## Boron-doped crystals: maximum gap near the Fermi level, substitution energy, change in volume per atom and distance to the site's neighbours

For 10 boron-doped crystals, the maximum gap near the Fermi level, substitution energy, change in volume per atom and distance to the site's neighbours were calculated with PBEsol. The calculations were done in VASP. The table shows the results.

```
crystal    crystal structure                                                              defect  max. gap near the Fermi level (eV)  substitution energy (eV)  change in volume (%)  mean distance to neighbours (Å)
Ge2SiN4                  R3m                                           B-doped, cell of 28 atoms                               2.022                      3.68                  -2.1                            1.722
TiSiC2                  P3m1                                           B-doped, cell of 36 atoms                               0.444                      2.88                  -1.8                            1.770
Si3N4                 P6_3/m                                           B-doped, cell of 28 atoms                               4.080                      2.67                  -2.5                            1.606
SiC                   Cmc2_1  B-doped, +2% biaxial strain in the (11-20) plane, cell of 32 atoms                               1.207                      1.86                   0.2                            1.966
Zn2SiGeP4                I-4                                           B-doped, cell of 32 atoms                               0.990                      1.16                  -2.8                            2.016
C                    diamond  B-doped, +0.5% biaxial strain in the (111) plane, cell of 32 atoms                               3.853                      1.12                   0.3                            1.592
BeTeO4                   I-4                                           B-doped, cell of 30 atoms                               2.410                      0.91                  -2.8                            1.479
CdGeP2                 I-42d                                           B-doped, cell of 32 atoms                               0.999                      0.88                  -3.4                            2.009
SiGe                   I-4m2                                           B-doped, cell of 30 atoms                               0.279                      0.82                  -3.0                            2.090
ScZnInO4                 R3m                                           B-doped, cell of 28 atoms                               1.770                     -0.30                  -0.7                            1.506
```

Crystals with a larger distance to the site's neighbours tend to have a smaller maximum gap near the Fermi level. This is a general trend and not a strict rule. Comparing B-doped Si3N4 and B-doped BeTeO4 shows an exception. The distance to the site's neighbours is larger for B-doped Si3N4 (1.606 Å) than for B-doped BeTeO4 (1.479 Å). The maximum gap near the Fermi level, however, is larger for B-doped Si3N4 (4.080 eV) than for B-doped BeTeO4 (2.410 eV).

B-doped Si3N4 has a maximum gap near the Fermi level of 4.080 eV. This is the largest maximum gap near the Fermi level in the table. B-doped SiGe has the smallest maximum gap near the Fermi level, at 0.279 eV. Of the crystals in the table, 4 contain germanium. Their mean maximum gap near the Fermi level is 1.073 eV. The mean maximum gap near the Fermi level of all others is 2.294 eV. All defects here carry no charge. The energies refer to atoms exchanged with the pure elements.